# Calculated maximum zone-centre phonon frequency without LO shift, minimum optical phonon frequency and lattice parameter c of crystals of space group P-31m

Here are the maximum zone-centre phonon frequency without LO shift, minimum optical phonon frequency and lattice parameter c of 11 crystals of space group P-31m, as obtained from SevenNet-0 calculations with SevenNet 0.13.0. Unlike the other columns, the mean atomic mass comes from the formula, not from the calculations.

```
crystal   max. phonon at Γ, no LO shift (cm⁻¹)  mean atomic mass (u)  min. optical phonon at Γ (cm⁻¹)   c (Å)
NiSb2O6                                  617.1                 44.25                            100.0  4.5263
ZrGe2O6                                  701.5                 36.94                            165.2  4.6204
Cu2SnF6                                  390.6                 39.98                             64.1  4.9411
Ta6CN2                                   542.8                125.08                             89.1  4.9835
Ag2SnF6                                  491.7                 49.83                             26.1  5.1708
Hg2SnF6                                  293.1                 70.43                            -72.8  5.2101
Sn6O                                     191.4                104.04                            -28.1  5.4655
Nb6PC5                                   642.7                 54.04                             45.6  5.4799
SrBi2Se6                                 153.9                108.82                            -94.7  5.8775
Cu5Pb2O6                                 513.5                 63.70                             43.5  6.0813
Na5Pb2O6                                 450.8                 48.10                           -130.2  6.4841
```

The extremes of the lattice parameter c are Na5Pb2O6 at 6.4841 Å and NiSb2O6 at 4.5263 Å. There is a tendency for the minimum optical phonon frequency to be lower where the lattice parameter c is larger. The trend breaks for Cu5Pb2O6 and Hg2SnF6. Although Cu5Pb2O6 has the larger lattice parameter c of the two (6.0813 Å and 5.2101 Å), its minimum optical phonon frequency is higher, at 43.5 cm⁻¹ against -72.8 cm⁻¹. Read the negative values in the phonon table as imaginary frequencies. An imaginary frequency tells you the structure is not stable in this form.